Effective electron mass, minimum direct gap and volume per atom for a set of crystals that contain zirconium

The data set covers 12 crystals that contain zirconium. For each of them the table gives the effective electron mass, minimum direct gap and volume per atom, calculated with PBEsol in VASP 6.6.1. Some of the crystals in this data set exist only on paper, and calculations like these do not show which of them can be made.

| crystal | electron mass (mₑ) | minimum direct gap (eV) | volume per atom (Å³) |
|---|---|---|---|
| ZrPCl (P-4m2) | 0.2 | 0.67 | 20.823 |
| Mg4Zr2SiGeN8 (P1) | 0.4 | 2.87 | 12.693 |
| ZrPb2O4 (I4/mmm) | 0.4 | 1.85 | 15.511 |
| ZrHfGe2O6 (Pmm2) | 0.6 | 1.90 | 13.623 |
| Sr2ZrHfO6 (Pmna) | 0.6 | 3.68 | 13.598 |
| Zr3SnO8 (Amm2) | 0.6 | 3.10 | 11.239 |
| ZrHfSn2Se8 (C2) | 0.6 | 0.84 | 30.303 |
| SrCaZr2O6 (Pmm2) | 0.6 | 3.62 | 14.132 |
| Zr2HfO6 (Immm) | 0.8 | 3.58 | 10.742 |
| Ca2ZrTiO6 (Pmm2) | 0.9 | 2.98 | 13.035 |
| BaSrZr2O6 (P-6m2) | 0.9 | 2.78 | 16.014 |
| MgZrAl4N6 (Cm) | 1.0 | 3.47 | 11.488 |

The volume per atom and the minimum direct gap tend to run against each other: where the volume per atom is larger, the minimum direct gap is mostly smaller. Against this tendency, the minimum direct gap of Sr2ZrHfO6 (3.68 eV) is larger than that of Zr3SnO8 (3.10 eV), although Sr2ZrHfO6 has a larger volume per atom (13.598 Å³ against 11.239 Å³). SrCaZr2O6 is a further exception when compared with Mg4Zr2SiGeN8. Its volume per atom of 14.132 Å³ is larger than the 12.693 Å³ of Mg4Zr2SiGeN8, and still its minimum direct gap of 3.62 eV is larger than the 2.87 eV of Mg4Zr2SiGeN8. ZrHfGe2O6 and Sr2ZrHfO6 show how far apart the minimum direct gap can be at nearly equal volume per atom: 13.623 Å³ and 13.598 Å³ for the volume per atom, 1.90 eV and 3.68 eV for the minimum direct gap. Of all the crystals here, ZrHfSn2Se8 has the largest volume per atom (30.303 Å³) and Zr2HfO6 the smallest volume per atom (10.742 Å³).